Degree of spin polarisation near the Fermi level, density of states near the Fermi level and maximum atomic spin moment of crystals of four elements

The values below are calculated with LDA in CP2K and cover the degree of spin polarisation near the Fermi level, density of states near the Fermi level and maximum atomic spin moment of 11 crystals of four elements. Before these calculations, the crystal structures are relaxed with PBEsol.

| crystal | structure | degree of spin polarisation (%) | DOS within 0.2 eV of the Fermi level (states/eV per atom) | max. spin moment of an atom (μB) |
|---|---|---|---|---|
| TiFe2BiO6 | R3 | 100 | 0.58 | 3.935 |
| MnCo3Sn3Pb | R3 | 42 | 0.87 | 3.078 |
| LaCrAsO | P4/nmm | 31 | 0.34 | 2.464 |
| MnHgTeSe | P3m1 | 20 | 0.11 | 4.670 |
| La2MnNiS6 | Fm-3m | 12 | 0.36 | 3.174 |
| TiAl4Ag2Mo | P4/mmm | 11 | 0.66 | 1.124 |
| Cr4AlSnC2 | P-6m2 | 9 | 0.94 | 0.680 |
| MnFe2NiB2 | Fmm2 | 8 | 0.59 | 2.288 |
| Cr4AlPbC2 | P-6m2 | 6 | 0.93 | 0.990 |
| Mn2Zn2SbAs | P4mm | 6 | 0.61 | 3.221 |
| MnCdCoSi | P4mm | 2 | 0.40 | 2.686 |

The largest maximum atomic spin moment belongs to MnHgTeSe, with 4.670 μB. At the other end, the maximum atomic spin moment of Cr4AlSnC2 is smallest, with 0.680 μB. The maximum atomic spin moment mostly decreases as the density of states near the Fermi level increases: a higher density of states near the Fermi level usually comes with a smaller maximum atomic spin moment. Compared with LaCrAsO, Mn2Zn2SbAs has a higher density of states near the Fermi level (0.61 states/eV per atom against 0.34 states/eV per atom) but a larger maximum atomic spin moment (3.221 μB against 2.464 μB), contrary to the trend. The maximum atomic spin moment separates TiFe2BiO6 (3.935 μB) clearly from MnFe2NiB2 (2.288 μB), even though their values of density of states near the Fermi level are nearly equal at 0.58 states/eV per atom and 0.59 states/eV per atom. Whether each of these crystals can actually be made lies outside what these calculations show, and some exist only on paper.